### Calculated minimum direct gap and electron affinity across films that contain germanium

We computed minimum direct gap and electron affinity with rev-vdW-DF2 in CP2K for 8 films that contain germanium, and the table gives the results. The structures used here had already been relaxed with PBE.

| crystal | crystal structure | film | minimum direct gap (eV) | electron affinity (eV) |
|---|---|---|---|---|
| SnGeSiC(11-20) | P3m1 | 3.7 Å | 0.697 | 3.93 |
| Ge3TeSeS(010) | Cm | 10.0 Å | 0.755 | 4.43 |
| SiGe(11-20) | P3m1 | 7.9 Å, H-capped | 1.346 | 3.44 |
| Si2Ge2SnC(100) | Imm2 | 3.8 Å | 1.123 | 4.22 |
| Si2Ge3Sn(100) | Pmn2_1 | 8.2 Å, H-capped | 1.331 | 3.56 |
| SiGe2Sn(11-20) | P3m1 | 6.2 Å, H-capped | 2.131 | 3.43 |
| Ge5Sn(11-20) | P3m1 | 4.2 Å, H-capped | 1.935 | 3.51 |
| Si3Ge3SnC(010) | Cm | 3.8 Å | 0.845 | 4.05 |

If you compare crystals two at a time, the one with the larger electron affinity mostly has the smaller minimum direct gap. The tendency does not hold for Si2Ge2SnC(100) and SnGeSiC(11-20). The electron affinity is 4.22 eV for Si2Ge2SnC(100) and 3.93 eV for SnGeSiC(11-20), while the minimum direct gap is 1.123 eV and 0.697 eV respectively, so the minimum direct gap of Si2Ge2SnC(100) is larger. Averaged over the 3 crystals that contain carbon, the minimum direct gap is 0.888 eV, compared with 1.500 eV for the rest. The largest minimum direct gap in the table belongs to SiGe2Sn(11-20) (2.131 eV), the smallest to SnGeSiC(11-20) (0.697 eV). The electron affinity hardly separates SiGe(11-20) (3.44 eV) from SiGe2Sn(11-20) (3.43 eV), while the minimum direct gap does: 1.346 eV for SiGe(11-20), 2.131 eV for SiGe2Sn(11-20).